# Calculated density of states near the Fermi level and Fermi velocity of crystals of space group P-3m1

Here we look at 15 crystals of space group P-3m1. For each one, the density of states near the Fermi level and Fermi velocity were calculated with PBE, using GPAW.

| crystal | DOS within 0.2 eV of the Fermi level (states/eV per atom) | mean Fermi velocity (×10⁵ m/s) |
|---|---|---|
| VCuS2 | 0.97 | 1.2 |
| NbMnSb2 | 0.63 | 2.9 |
| VMoAs2 | 0.60 | 3.1 |
| MnCrSe2 | 0.52 | 3.5 |
| TaMoC2 | 0.58 | 3.8 |
| TiWSe2 | 0.74 | 3.8 |
| CoCu2 | 0.76 | 4.1 |
| VMoS2 | 0.75 | 4.3 |
| SnP | 0.17 | 4.6 |
| CrAuTe2 | 0.35 | 5.2 |
| NiCuTe2 | 0.60 | 6.0 |
| NiAuSn2 | 0.48 | 7.1 |
| In2AuSn | 0.46 | 9.2 |
| LiAg2 | 0.29 | 10.9 |
| ZnAl2 | 0.35 | 12.8 |

Of the crystals in the table, VCuS2 has the highest density of states near the Fermi level, at 0.97 states/eV per atom, and SnP has the lowest, at 0.17 states/eV per atom. In most cases, a crystal whose density of states near the Fermi level is higher has a lower Fermi velocity. Compare CoCu2 with VMoAs2. Although CoCu2 has the higher density of states near the Fermi level of the two (0.76 states/eV per atom and 0.60 states/eV per atom), its Fermi velocity of 4.1 ×10⁵ m/s is higher than the 3.1 ×10⁵ m/s of VMoAs2. The same thing happens with VMoS2 and MnCrSe2. Although VMoS2 has a higher density of states near the Fermi level than MnCrSe2 (0.75 states/eV per atom versus 0.52 states/eV per atom), its Fermi velocity is higher (4.3 ×10⁵ m/s versus 3.5 ×10⁵ m/s). Averaged over the 3 crystals that contain copper, the density of states near the Fermi level is 0.78 states/eV per atom, compared with 0.49 states/eV per atom for the remaining crystals.